What follows is a table of Young's modulus, density and Debye temperature for 8 crystals of space group P1, computed with r2SCAN in the unnamed code.

```
crystal        Young's modulus (GPa)  density (g/cm³)  elastic Debye temperature (K)
Ga2CuAgTeSe3                   62.34            5.686                         233.16
InCuTeS                        60.87            5.511                         231.55
ZnCdSn2As2P2                   85.33            5.133                         288.03
In4Cu4TeSe3S4                  62.74            5.327                         245.21
ZnGa2CdCu2S6                   84.88            4.452                         331.46
MgGa2TeSe3                     49.89            4.578                         227.87
Ga4In2As3P3                   109.66            4.928                         345.74
ScGa11Ge6O30                  182.27            5.359                         534.86
```

For these crystals, knowing the Debye temperature tells you little about the density. Of all entries, Ga2CuAgTeSe3 shows the highest density, 5.686 g/cm³, and ZnGa2CdCu2S6 the lowest, 4.452 g/cm³. Keep in mind that some of these crystals exist only on paper, and calculations of this kind cannot tell whether each one can be made.